**Crystals of three elements: calculated electronic permittivity, volume per atom and static permittivity**

We report the electronic permittivity, volume per atom and static permittivity of 6 crystals of three elements. Each value was calculated with LDA, as implemented in Quantum ESPRESSO.

| crystal | structure | electronic relative permittivity | volume per atom (Å³) | static relative permittivity |
|---|---|---|---|---|
| ZrSiO4 | F-43m | 2.321 | 22.9 | 4.13 |
| CsK3Cl4 | Im-3m | 2.918 | 26.3 | 8.95 |
| Li3ClO | Pm-3m | 3.301 | 10.7 | 15.16 |
| Li4IBr3 | Pm-3m | 3.879 | 20.3 | 19.81 |
| LaAlO3 | R-3c | 4.737 | 10.6 | 25.26 |
| AlB2N3 | P6_3mc | 4.842 | 7.2 | 8.78 |

Crystals with a larger volume per atom tend to have a lower electronic permittivity. Compared with ZrSiO4, CsK3Cl4 has a larger volume per atom (26.3 Å³ against 22.9 Å³) but a higher electronic permittivity (2.918 against 2.321), contrary to the trend. The volume per atom is largest for CsK3Cl4 (26.3 Å³) and smallest for AlB2N3 (7.2 Å³).